Crystals of the CsCl type: product of resistivity and mean free path and density of states near the Fermi level

Each row is one of 7 crystals of the CsCl type, with its calculated product of resistivity and mean free path and density of states near the Fermi level. The method was WC, and the program was FLEUR MaX-R8.1. The structures were relaxed beforehand with PBE.

```json
[
  {"crystal": "YZn", "resistivity × mean free path (×10⁻¹⁶ Ω m²)": 10.74, "DOS within 0.2 eV of the Fermi level (states/eV per atom)": 1.15},
  {"crystal": "LaZn", "resistivity × mean free path (×10⁻¹⁶ Ω m²)": 11.56, "DOS within 0.2 eV of the Fermi level (states/eV per atom)": 1.07},
  {"crystal": "AlRu", "resistivity × mean free path (×10⁻¹⁶ Ω m²)": 5.62, "DOS within 0.2 eV of the Fermi level (states/eV per atom)": 0.81},
  {"crystal": "AlCo", "resistivity × mean free path (×10⁻¹⁶ Ω m²)": 17.38, "DOS within 0.2 eV of the Fermi level (states/eV per atom)": 0.43},
  {"crystal": "HfRu", "resistivity × mean free path (×10⁻¹⁶ Ω m²)": 23.49, "DOS within 0.2 eV of the Fermi level (states/eV per atom)": 0.23},
  {"crystal": "ZrOs", "resistivity × mean free path (×10⁻¹⁶ Ω m²)": 17.88, "DOS within 0.2 eV of the Fermi level (states/eV per atom)": 0.20},
  {"crystal": "HfOs", "resistivity × mean free path (×10⁻¹⁶ Ω m²)": 24.09, "DOS within 0.2 eV of the Fermi level (states/eV per atom)": 0.14}
]
```

- At the top for density of states near the Fermi level stands YZn, with 1.15 states/eV per atom. At the bottom stands HfOs, with 0.14 states/eV per atom.
- Crystals with a higher density of states near the Fermi level tend to have a smaller product of resistivity and mean free path.
- Exceptions exist. Take YZn: its density of states near the Fermi level, 1.15 states/eV per atom, is higher than that of AlRu, 0.81 states/eV per atom. Yet its product of resistivity and mean free path, 10.74 ×10⁻¹⁶ Ω m², is larger than that of AlRu, 5.62 ×10⁻¹⁶ Ω m².